## Calculated birefringence, band gap and refractive index for crystals of two elements

The table below lists the birefringence, band gap and refractive index of 12 crystals of two elements, all calculated with PBEsol in VASP. The crystal structures had been relaxed with PBE before these calculations.

```
crystal            birefringence, extraordinary less ordinary index  band gap (eV)  long-wavelength refractive index
GaN (zinc blende)                                            0.0000          1.504                               2.5
SiC (zinc blende)                                            0.0000          1.251                               2.7
GaN (rock salt)                                              0.0000          0.324                               2.9
BeF2 (P3_121)                                                0.0030          8.166                               1.3
ZnS (P6_3mc)                                                 0.0102          1.899                               2.5
MgF2 (rutile)                                                0.0120          6.641                               1.4
ZnS (wurtzite)                                               0.0244          1.947                               2.5
MgTe (wurtzite)                                              0.0256          2.252                               2.4
BN (wurtzite)                                                0.0393          4.983                               2.2
CdF2 (rutile)                                                0.0429          2.739                               1.6
PbCl2 (rutile)                                               0.0467          2.986                               2.0
AlN (wurtzite)                                               0.0534          3.954                               2.1
```

The refractive index spans from 1.3 for BeF2 to 2.9 for GaN (rock salt). The band gap and the refractive index mostly move in opposite directions here. BN and CdF2 go against this. Although BN has the larger band gap of the two, 4.983 eV against 2.739 eV, its refractive index is higher, 2.2 against 1.6. Taking only the 3 crystals that contain fluorine, we get a mean refractive index of 1.4. The other crystals give 2.4.